Results on shear modulus, elastic constant C11 and elastic constant C13 for crystals of space group P-6m2

This report covers 12 crystals of space group P-6m2. Their shear modulus, elastic constant C11 and elastic constant C13 were obtained from r2SCAN calculations carried out in the unnamed code and are given in the following table. It should be stated that the mean atomic mass follows from the formula alone and is not a calculated quantity.

| crystal | shear modulus (GPa) | mean atomic mass (u) | C11 (GPa) | C13 (GPa) |
|---|---|---|---|---|
| TaCo6W | 149 | 90 | 501 | 168.4 |
| Hf3MoN4 | 130 | 86 | 515 | 168.8 |
| Ta3VN4 | 255 | 81 | 665 | 143.3 |
| TaMo3N4 | 237 | 66 | 634 | 215.9 |
| BaAlSi | 40 | 64 | 122 | 21.6 |
| TiNbCo6 | 124 | 62 | 414 | 142.3 |
| Nb2SiC | 73 | 56 | 273 | 116.3 |
| NbMo3N4 | 229 | 55 | 619 | 216.6 |
| ZrMo3N4 | 145 | 54 | 554 | 207.4 |
| TiAl2Rh | 78 | 51 | 208 | 108.2 |
| VMo3N4 | 207 | 49 | 654 | 211.5 |
| Al3Cd | 28 | 48 | 114 | 60.8 |

Among all entries, the elastic constant C13 is highest for NbMo3N4, with 216.6 GPa, and lowest for BaAlSi, with 21.6 GPa. Where the elastic constant C13 is higher, the elastic constant C11 is usually higher too. The comparison of NbMo3N4 with Ta3VN4 runs against this tendency. Although the elastic constant C13 of NbMo3N4 is higher, at 216.6 GPa compared with 143.3 GPa, its elastic constant C11 of 619 GPa is lower than the 665 GPa of Ta3VN4. Along VMo3N4 211.5 GPa, NbMo3N4 216.6 GPa, TaMo3N4 215.9 GPa, where a single element descends its group, the elastic constant C13 rises at some steps and falls at others.